Volume per atom and density of elemental crystals

For 7 elemental crystals, the volume per atom and density were calculated at the LDA+SOC level using the unnamed plane-wave code. The results are collected in the following table.

```
crystal      volume per atom (Å³)  density (g/cm³)
Ba (Pm-3m)                   53.2             4.29
Pb (fcc)                     29.0            11.85
Ta (hcp)                     17.6            17.03
Ga (P2_1/m)                  17.4             6.67
Au (hcp)                     16.5            19.87
Pt (fcc)                     14.8            21.91
Ir (hcp)                     13.9            22.88
```

Crystals with a larger volume per atom tend to have a lower density. An exception: Pb has a larger volume per atom than Ga (29.0 Å³ and 17.4 Å³), but the density of Pb, 11.85 g/cm³, is higher than that of Ga, 6.67 g/cm³. Pb is denser than Ga even though its atoms take up more room. The reason is the mean atomic mass, 207.20 u for Pb and 69.72 u for Ga. Since density is mass over volume per atom, the heavier atoms decide the comparison. The density ranges from 4.29 g/cm³ for Ba to 22.88 g/cm³ for Ir.